The table lists the defect formation energy and gap between filled and empty levels of 11 oxygen vacancies in crystals that contain oxygen. All values were calculated with PBEsol in Quantum ESPRESSO.

```
crystal     crystal structure                                               defect  defect formation energy (eV)  gap between filled and empty levels (eV)
Mg2Ti3O8               P6_3mc  O vacancy (next to 1 Mg and 3 Ti), cell of 25 atoms                         6.263                                     0.765
LaYTa2O8                   C2            O vacancy (site 1 of 4), cell of 23 atoms                         6.058                                     1.265
Li8TiO6                P6_3cm  O vacancy (next to 6 Li and 1 Ti), cell of 29 atoms                         6.232                                     1.640
Si2CSO                     Cc                          O vacancy, cell of 29 atoms                         4.997                                     1.884
Mg5CdO6                  C2/m  O vacancy (next to 2 Cd and 4 Mg), cell of 23 atoms                         4.511                                     2.050
AlGa3O6                    Cm            O vacancy (site 5 of 6), cell of 29 atoms                         4.311                                     2.525
Al2Ga2SiO8               C2/m  O vacancy (next to 1 Al and 2 Si), cell of 38 atoms                         6.053                                     2.587
Rb2KTaO8                I-42m            O vacancy (site 2 of 2), cell of 23 atoms                         0.046                                     3.169
Al4SiO8                  C2/m           O vacancy (next to 3 Al), cell of 25 atoms                         6.213                                     3.644
NaHO                     Pbcm                          O vacancy, cell of 23 atoms                         3.757                                     3.831
LiBO2                   I-42d                          O vacancy, cell of 31 atoms                         6.892                                     5.042
```

The gap between filled and empty levels ranges from 0.765 eV for the O vacancy in Mg2Ti3O8 to 5.042 eV for the O vacancy in LiBO2. The defect formation energy and the gap between filled and empty levels appear unrelated in this table.